Crystals that contain phosphorus compared by mean nearest-neighbour distance and bulk modulus

Below are mean nearest-neighbour distance and bulk modulus of 13 crystals that contain phosphorus, calculated with PBE+D3(BJ) using CP2K.

```
crystal               mean nearest-neighbour distance (Å)  bulk modulus (GPa)
Al2PN (P-4m2)                                      2.0566              122.33
Al2PN (Pmn2_1)                                     2.0137              117.34
In4PN3 (P-43m)                                     2.2534              103.72
AlP (wurtzite)                                     2.3564               87.13
AlGaInP3 (Imm2)                                    2.3990               78.08
AlInP2 (P-4m2)                                     2.4205               75.80
Al4SbAs2P (Pm)                                     2.4431               69.61
BPO4 (I-4)                                         1.4864               67.60
GaInAsP (R3m)                                      2.4840               65.55
Sn2P (I4_1/amd)                                    2.7876               62.58
LiHgP (half-Heusler)                               2.6285               59.47
In4Sb2AsP (P-42m)                                  2.6722               49.03
CdSnSbP (R3m)                                      2.6049               44.50
```

- Crystals with a higher bulk modulus mostly have a smaller mean nearest-neighbour distance.
- One exception is AlP. Its bulk modulus is higher than that of BPO4 (87.13 GPa vs 67.60 GPa), but its mean nearest-neighbour distance is larger (2.3564 Å vs 1.4864 Å).
- Sn2P is likewise an exception. Compared with CdSnSbP, it has the higher bulk modulus (62.58 GPa against 44.50 GPa), while its mean nearest-neighbour distance (2.7876 Å) is larger than that of CdSnSbP (2.6049 Å).
- Split the table: the 3 crystals that contain nitrogen average 114.46 GPa in bulk modulus, the others 65.94 GPa.

Keep in mind that this type of calculation doesn't establish that every crystal listed can be made. Some are hypothetical.